# Results for crystals of space group Pm: density and maximum atomic spin moment

Calculations with PBE in GPAW were made for 14 crystals of space group Pm, and the density and maximum atomic spin moment obtained from them are listed below. No calculation was needed for the mean atomic mass, which was obtained from the formula of each crystal.

| crystal | density (g/cm³) | max. spin moment of an atom (μB) | mean atomic mass (u) |
|---|---|---|---|
| Ta2NbV2CrC4 | 9.497 | 0.31 | 65.67 |
| Co4Si3Ge | 6.729 | 0.34 | 49.08 |
| Ta3Ir4MoSi4 | 14.194 | 0.44 | 126.67 |
| Co2Ni2PtSi3 | 8.561 | 0.87 | 64.32 |
| Fe3NiB4 | 7.000 | 1.02 | 33.68 |
| Fe3CoB4 | 7.023 | 1.30 | 33.71 |
| TiV2WO8 | 5.946 | 1.54 | 38.47 |
| AlFe3Mo3Ge | 8.259 | 2.15 | 69.37 |
| CoGeSnO4 | 4.378 | 2.43 | 44.90 |
| Mn3Cu2AuSn2 | 9.527 | 3.01 | 90.79 |
| Mn2ZnCdSe4 | 4.891 | 4.10 | 75.44 |
| Mn2Cd4Te3Se3 | 5.231 | 4.21 | 98.27 |
| Mn3ZnSe3S | 4.240 | 4.27 | 62.40 |
| MnZnCo2F8 | 4.322 | 4.48 | 32.51 |

Of all the crystals listed, MnZnCo2F8 had the largest maximum atomic spin moment and Ta2NbV2CrC4 the smallest. As a tendency, the density decreased across the table as the maximum atomic spin moment increased. This did not hold for Mn3Cu2AuSn2 and Co4Si3Ge. The maximum atomic spin moment of Mn3Cu2AuSn2 was larger (3.01 μB against 0.34 μB), while its density was higher (9.527 g/cm³ against 6.729 g/cm³). Crystals that contain manganese, of which there were 5, had a mean maximum atomic spin moment of 4.01 μB, compared with 1.16 μB for all others.

Not all of these crystals were necessarily possible to make. The calculations did not decide this, and some existed only on paper.